### Calculated band gap and effective hole mass of crystals of space group C2/m

For a first look at crystals of space group C2/m, the table shows the band gap and effective hole mass of 7 of them, as calculated with RPBE in SIESTA 5.4.2. A different method, PBE, was used earlier to relax the crystal structures. Unlike the other columns, the mean atomic mass is not calculated from the crystal structure but from the formula alone.

<table>
<tr><th>crystal</th><th>band gap (eV)</th><th>hole mass (mₑ)</th><th>mean atomic mass (u)</th></tr>
<tr><td>Sc5InN6</td><td>0.6</td><td>0.5</td><td>35.30</td></tr>
<tr><td>ScInO3</td><td>2.8</td><td>2.8</td><td>41.55</td></tr>
<tr><td>Y9Sc2InN12</td><td>0.5</td><td>0.4</td><td>48.87</td></tr>
<tr><td>Na2In2S3</td><td>1.5</td><td>0.7</td><td>53.11</td></tr>
<tr><td>LuAlS3</td><td>1.8</td><td>0.6</td><td>59.63</td></tr>
<tr><td>Lu6TaNbO14</td><td>2.9</td><td>2.9</td><td>70.35</td></tr>
<tr><td>LuAlSe3</td><td>1.4</td><td>0.4</td><td>87.77</td></tr>
</table>

Crystals with a larger band gap mostly have a larger effective hole mass as well. The trend is not followed by LuAlS3 and Na2In2S3. The band gap of LuAlS3 is larger (1.8 eV, against 1.5 eV for Na2In2S3), while the effective hole mass of LuAlS3, at 0.6 mₑ, is smaller than the 0.7 mₑ of Na2In2S3.